### Table of defect formation energy, outward shift of the neighbours and maximum shift of a host atom for point defects in crystals that contain arsenic

What follows are calculated defect formation energy, outward shift of the neighbours and maximum shift of a host atom for 8 point defects in crystals that contain arsenic. I did the calculations in VASP 6.6.1 at the PBEsol level.

| crystal | crystal structure | defect | defect formation energy (eV) | mean outward shift of neighbours (Å) | max. shift of a host atom (Å) |
|---|---|---|---|---|---|
| GaInAsN | P3m1 | N-on-As antisite (next to 3 Ga and 1 In), cell of 36 atoms | -0.320 | -0.374 | 0.67 |
| Eu2Ag2AsP | P-6m2 | Ag vacancy (next to 3 P), cell of 23 atoms | 0.058 | -0.017 | 0.10 |
| GaBAsP | P3m1 | P-on-B antisite, cell of 36 atoms | 0.834 | 0.277 | 0.37 |
| Al3Ga2InAs6 | Pm | As vacancy (site 5 of 6), cell of 23 atoms | 2.376 | -0.213 | 0.52 |
| Ga4Sb3As | R3m | As vacancy, cell of 31 atoms | 2.464 | -0.325 | 1.15 |
| Al4SbAs2P | Pmm2 | Sb vacancy, cell of 31 atoms | 2.799 | -0.277 | 0.64 |
| Mg2AsBr | R3m | Mg vacancy (3-fold site), cell of 27 atoms | 3.107 | -0.427 | 0.43 |
| Al2GaAs3 | P3m1 | Al vacancy (site 2 of 2), cell of 23 atoms | 3.668 | -0.197 | 0.25 |

I see a general trend: a larger maximum shift of a host atom usually comes with a smaller outward shift of the neighbours. One case that goes against this is the As vacancy in Ga4Sb3As and the Mg vacancy in Mg2AsBr: the As vacancy in Ga4Sb3As has the larger maximum shift of a host atom of the two (1.15 Å against 0.43 Å), yet its outward shift of the neighbours of -0.325 Å is larger than the -0.427 Å of the Mg vacancy in Mg2AsBr. I get the largest maximum shift of a host atom for the As vacancy in Ga4Sb3As (1.15 Å) and the smallest maximum shift of a host atom for the Ag vacancy in Eu2Ag2AsP (0.10 Å). The defect energies assume neutral defects and atoms exchanged with the pure elements.